We run Quantum ESPRESSO with PBEsol on 8 crystals that contain lead and report their calculated electronic permittivity and effective electron mass in the table.

| crystal | electronic relative permittivity | electron mass (mₑ) |
|---|---|---|
| PbF2 (fluorite) | 3.40 | 0.68 |
| Sn3PbF8 (Pm-3m) | 3.75 | 0.67 |
| Li8PbO6 (R-3) | 3.68 | 0.67 |
| Cs2PbO3 (Cmc2_1) | 4.08 | 0.45 |
| Ba2PbO4 (Pbam) | 5.01 | 0.42 |
| Si4PbC5 (I-4) | 8.61 | 0.34 |
| SnPbO3 (P4mm) | 5.93 | 0.27 |
| Sr3PbS4 (Pm-3m) | 7.76 | 0.18 |

The electronic permittivity reaches its maximum for Si4PbC5 (8.61) and its minimum for PbF2 (3.40). Where the electronic permittivity is higher, the effective electron mass is usually smaller. An exception is Si4PbC5, whose electronic permittivity of 8.61 is higher than that of SnPbO3 (5.93), while its effective electron mass, 0.34 mₑ, is larger than that of SnPbO3, 0.27 mₑ.